# Crystals of space group P-3m1: lattice parameter a and Poisson's ratio

Below you will find 8 crystals of space group P-3m1, each with its lattice parameter a and Poisson's ratio. These numbers were calculated, not measured: the method is LDA, and the program is CP2K.

```
crystal      a (Å)  Poisson's ratio
KTlBr2       4.440           0.3443
GeBi2Sb2Te7  4.295           0.2283
Y2Ge2Te5     4.215           0.2487
Sb2S3        3.852           0.2998
Sc2Se3       3.781           0.3483
Al2Ge2Se5    3.746           0.2925
ZrSeS        3.639           0.2166
Al2CdSnO6    3.183           0.3375
```

Of all the crystals in the table, Sc2Se3 has the highest Poisson's ratio, 0.3483, and ZrSeS has the lowest, 0.2166. If you compare the Poisson's ratio with the lattice parameter a, no clear pattern shows up in this table. The 3 crystals that contain germanium have a mean Poisson's ratio of 0.2565. For the others, the mean is 0.3093.